## Calculated density of states near the Fermi level, distance to the site's neighbours and substitution energy across point defects in crystals that contain strontium

For 6 point defects in crystals that contain strontium, the table gives the density of states near the Fermi level, distance to the site's neighbours and substitution energy that CP2K yields at the PBE level.

```
crystal       crystal structure                      defect  DOS within 0.4 eV of the Fermi level (states/eV per atom)  mean distance to neighbours (Å)  substitution energy (eV)
SrPd2As2                 I4/mmm  Ba-doped, cell of 25 atoms                                                       0.47                            3.456                       0.1
Sr4Sn2BiSbP4               I4mm  Ba-doped, cell of 24 atoms                                                       0.32                            3.276                       0.0
Sr2TiTaO6                P4/mmm  Ba-doped, cell of 40 atoms                                                       0.22                            2.875                       0.2
SrAlSi                    P-6m2  Bi-doped, cell of 24 atoms                                                       0.40                            2.725                       0.8
SrAl2Si2                  P-3m1  Ga-doped, cell of 30 atoms                                                       0.18                            2.592                       0.4
BaSrNb2O6                 Fm-3m   N-doped, cell of 30 atoms                                                       0.23                            1.975                       2.4
```

The table places Ba-doped SrPd2As2 at the top in distance to the site's neighbours, with 3.456 Å, and N-doped BaSrNb2O6 at the bottom, with 1.975 Å. Crystals with a higher substitution energy mostly have a smaller distance to the site's neighbours. One exception involves Ba-doped SrPd2As2 and Ba-doped Sr4Sn2BiSbP4. The substitution energy of Ba-doped SrPd2As2 is higher (0.1 eV against 0.0 eV), but its distance to the site's neighbours is larger (3.456 Å against 3.276 Å).

Defect energies refer to neutral defects, with atoms exchanged with the pure elements.